**A look at surface energy, mean nearest-neighbour distance and minimum direct gap in films that contain silver**

Each of the 7 films that contain silver in this table comes with its surface energy, mean nearest-neighbour distance and minimum direct gap, as calculated with r2SCAN in VASP.

| crystal | crystal structure | film | surface energy (J/m²) | mean nearest-neighbour distance (Å) | minimum direct gap (eV) |
|---|---|---|---|---|---|
| Ag2O(111) | Pn-3m | 11.1 Å | 0.65 | 2.06 | 0.6 |
| LuAgSe2(001) | P2_12_12_1 | 13.4 Å | 0.52 | 2.64 | 1.7 |
| CdAg2SiTe4(100) | I-42m | 6.3 Å | 0.22 | 2.61 | 1.8 |
| Ag2S(010) | Cmcm | 6.9 Å | 0.25 | 2.40 | 2.1 |
| AgGaS2(110) | I-42d | 6.0 Å | 0.47 | 2.28 | 2.4 |
| AgCl(001) | rock salt | 16.3 Å | 0.23 | 2.75 | 2.7 |
| KAgBr2(10-10) | P-3m1 | 7.3 Å | 0.15 | 2.93 | 2.9 |

No crystal in the table exceeds the minimum direct gap of KAgBr2(10-10), at 2.9 eV, and none falls below that of Ag2O(111), at 0.6 eV. The minimum direct gap generally moves against the surface energy. Crystals with a higher surface energy mostly show a smaller minimum direct gap, even if not all of them do. Not every crystal fits. AgGaS2(110) has a surface energy of 0.47 J/m² and CdAg2SiTe4(100) one of 0.22 J/m², so the surface energy of AgGaS2(110) is higher. Yet the minimum direct gap of AgGaS2(110) is larger: 2.4 eV against 1.8 eV.